## Computed Young's modulus and volume per atom for a set of crystals of three elements

This table shows the Young's modulus and volume per atom of 19 crystals of three elements. None of the values is measured: all were calculated in MACE 0.3.16 with MACE-MPA-0.

```
crystal   structure  Young's modulus (GPa)  volume per atom (Å³)
TaNbN2         Amm2                    452                  10.9
HfSi5C6          Pm                    184                  11.4
AlCuAg2        P3m1                     85                  16.0
NbSi2C3      Cmc2_1                    218                  11.7
AlFe6Ge2      P-62m                     97                  12.5
MgRuO3         Pnma                    155                  10.3
SiGe5Sn4       Imm2                     53                  27.4
BaSO4         F-43m                     45                  16.8
IrRuO4      P-42_1m                    223                  11.0
FeNiSi4        R-3m                    116                  13.3
HfCo3P2      P6/mmm                    270                  11.8
Co2Ni3Cu       C2/m                    247                  11.1
ScAlAs2        Pnma                     75                  20.2
MgCdS2        P-3m1                     61                  19.5
Mg5Zn2O7       C2/m                    242                   9.8
Ni8PtRu3       C2/m                    252                  12.2
HfTaN        P4/nmm                    169                  14.5
LuCo4Ni       P-6m2                    175                  13.5
MgSnP        P4/nmm                     62                  22.9
```

Crystals with a higher Young's modulus tend to have a smaller volume per atom. An exception is Ni8PtRu3. Its Young's modulus (252 GPa) is higher than that of MgRuO3 (155 GPa), while its volume per atom (12.2 Å³) is larger than that of MgRuO3 (10.3 Å³). The same kind of exception appears for HfCo3P2 and IrRuO4. Although the Young's modulus of HfCo3P2 (270 GPa) is higher than that of IrRuO4 (223 GPa), the volume per atom of HfCo3P2 (11.8 Å³) is larger than that of IrRuO4 (11.0 Å³). The volume per atom ranges from 9.8 Å³ for Mg5Zn2O7 to 27.4 Å³ for SiGe5Sn4.